### Calculated Young's modulus, minimum optical phonon frequency, volume per atom and bulk modulus for crystals that contain oxygen

For 7 crystals that contain oxygen, Young's modulus, minimum optical phonon frequency, volume per atom and bulk modulus were calculated with SevenNet-0 using SevenNet and are tabulated below.

```json
[
  {"crystal": "Li7HfO6 (R3)", "Young's modulus (GPa)": 105.86, "min. optical phonon at Γ (cm⁻¹)": 142.55, "volume per atom (Å³)": 9.985, "bulk modulus (GPa)": 76.5},
  {"crystal": "Ca6SnO8 (Fm-3m)", "Young's modulus (GPa)": 147.23, "min. optical phonon at Γ (cm⁻¹)": 119.84, "volume per atom (Å³)": 14.794, "bulk modulus (GPa)": 97.0},
  {"crystal": "CoSnBi2O6 (R3)", "Young's modulus (GPa)": 77.12, "min. optical phonon at Γ (cm⁻¹)": 74.50, "volume per atom (Å³)": 13.899, "bulk modulus (GPa)": 83.3},
  {"crystal": "KScZr2O6 (Pmm2)", "Young's modulus (GPa)": 64.89, "min. optical phonon at Γ (cm⁻¹)": 69.72, "volume per atom (Å³)": 14.704, "bulk modulus (GPa)": 105.2},
  {"crystal": "LuFeAg2O4 (C2/m)", "Young's modulus (GPa)": 88.53, "min. optical phonon at Γ (cm⁻¹)": 61.66, "volume per atom (Å³)": 14.352, "bulk modulus (GPa)": 117.1},
  {"crystal": "Hf2TiP2O (I4/mmm)", "Young's modulus (GPa)": 160.30, "min. optical phonon at Γ (cm⁻¹)": 57.08, "volume per atom (Å³)": 16.048, "bulk modulus (GPa)": 146.1},
  {"crystal": "AlInCu2O4 (P2/m)", "Young's modulus (GPa)": 113.25, "min. optical phonon at Γ (cm⁻¹)": 21.87, "volume per atom (Å³)": 12.234, "bulk modulus (GPa)": 142.4}
]
```

A higher minimum optical phonon frequency tends to go with a lower bulk modulus, with some exceptions. Ca6SnO8 is an exception: its minimum optical phonon frequency is higher than that of CoSnBi2O6 (119.84 cm⁻¹ against 74.50 cm⁻¹), yet its bulk modulus is higher (97.0 GPa against 83.3 GPa). The highest bulk modulus belongs to Hf2TiP2O, at 146.1 GPa. The lowest bulk modulus belongs to Li7HfO6, at 76.5 GPa.